## Point defects in crystals that contain gallium: calculated change in volume per atom, distance to the site's neighbours and maximum gap near the Fermi level

The table lists the change in volume per atom, distance to the site's neighbours and maximum gap near the Fermi level of 8 point defects in crystals that contain gallium, which we calculate with PBE+D3(BJ) in GPAW.

| crystal | crystal structure | defect | change in volume (%) | mean distance to neighbours (Å) | max. gap near the Fermi level (eV) |
|---|---|---|---|---|---|
| GaInS2 | P-6m2 | Sn-doped, cell of 32 atoms | 1.3 | 2.570 | 0.691 |
| GaSe | R3m | Hg-doped, cell of 28 atoms | 0.1 | 2.658 | 0.462 |
| Ga4Se3S | P3m1 | Hg-doped, cell of 48 atoms | 0.1 | 2.582 | 0.532 |
| Ga2SeS | P3m1 | 12.5% Zn | -1.0 | 2.402 | 0.692 |
| GaAlP2 | R3m | C-doped, +4.5% biaxial strain in the (0001) plane, cell of 28 atoms | -2.1 | 2.075 | 0.579 |
| GaS | P6_3/mmc | Zn-doped, +0.8% biaxial strain in the (0001) plane, cell of 32 atoms | -1.7 | 2.349 | 1.218 |
| GaP | zinc blende | 25% Ge | 1.6 | 2.417 | 0.486 |
| Ga2TeSe | Cm | Sb-doped, cell of 36 atoms | -1.0 | 2.629 | 0.515 |

- Hg-doped GaSe gives the smallest maximum gap near the Fermi level we find in this table, 0.462 eV, while Zn-doped GaS gives the largest maximum gap near the Fermi level, 1.218 eV.
- Sorting the rows by maximum gap near the Fermi level shows that the distance to the site's neighbours mostly drops along the way, so a larger maximum gap near the Fermi level tends to mean a smaller distance to the site's neighbours.
- Hg-doped Ga4Se3S and GaP with 25% Ge go against this tendency. The maximum gap near the Fermi level of Hg-doped Ga4Se3S is larger (0.532 eV against 0.486 eV), yet its distance to the site's neighbours is larger (2.582 Å against 2.417 Å).
- We split the table into the 4 crystals that contain sulfur and the others. The mean maximum gap near the Fermi level is 0.783 eV for the first group and 0.510 eV for the second.